Computed Young's modulus, elastic constant C13, mean nearest-neighbour distance and elastic constant C44 of crystals of space group P-4m2

The table lists the Young's modulus, elastic constant C13, mean nearest-neighbour distance and elastic constant C44 of 20 crystals of space group P-4m2, calculated with PET-OMAD-S in UPET 0.3.1.

| crystal | Young's modulus (GPa) | C13 (GPa) | mean nearest-neighbour distance (Å) | C44 (GPa) |
|---|---|---|---|---|
| SiC3 | 563.45 | 132.4 | 1.685 | 283 |
| VSi5C6 | 305.16 | 145.0 | 1.893 | 128 |
| Ti2Pt2SiGe | 170.00 | 134.7 | 2.537 | 82 |
| Al2PN | 168.21 | 94.8 | 2.059 | 78 |
| ScZnInC2 | 124.68 | 36.8 | 2.244 | 25 |
| TiNbAl4CuRu | 89.41 | 100.2 | 2.689 | 35 |
| Al2SbP | 85.55 | 48.9 | 2.469 | 42 |
| Zr2Al3Tl3 | 83.97 | 66.6 | 3.011 | 34 |
| AlIn5P6 | 83.37 | 53.5 | 2.503 | 43 |
| BeHgS2 | 82.83 | 62.7 | 2.234 | 40 |
| Al3InSb2As2 | 73.29 | 40.8 | 2.574 | 37 |
| WSiC2 | 68.35 | 201.1 | 1.930 | 1 |
| SiSn3 | 53.62 | 37.2 | 2.672 | 25 |
| In3CuSb2S2 | 51.82 | 43.4 | 2.564 | 24 |
| Na2InAgP2 | 48.00 | 24.1 | 2.759 | 17 |
| LiIn3As2Se2 | 47.64 | 30.9 | 2.589 | 22 |
| HgZnTe2 | 44.07 | 38.6 | 2.689 | 24 |
| Ni2NCl | 40.41 | 86.3 | 1.957 | 1 |
| Cd2TeSe | 37.14 | 39.1 | 2.692 | 19 |
| Cd3HgTe4 | 33.91 | 35.3 | 2.814 | 18 |

The Young's modulus ranges from 33.91 GPa for Cd3HgTe4 to 563.45 GPa for SiC3. A higher elastic constant C44 tends to go with a higher Young's modulus, although not in every case. One departure from the trend concerns HgZnTe2 and WSiC2. The elastic constant C44 is 24 GPa for HgZnTe2 and 1 GPa for WSiC2, while the Young's modulus is 44.07 GPa and 68.35 GPa respectively, so the Young's modulus of HgZnTe2 is lower. The tendency is also broken by BeHgS2 and ScZnInC2, since the higher elastic constant C44 belongs to BeHgS2 (40 GPa, against 25 GPa for ScZnInC2) while BeHgS2 has the lower Young's modulus (82.83 GPa, against 124.68 GPa). Averaged over the 4 crystals that contain carbon, the Young's modulus is 265.41 GPa, compared with 74.58 GPa for the remaining entries.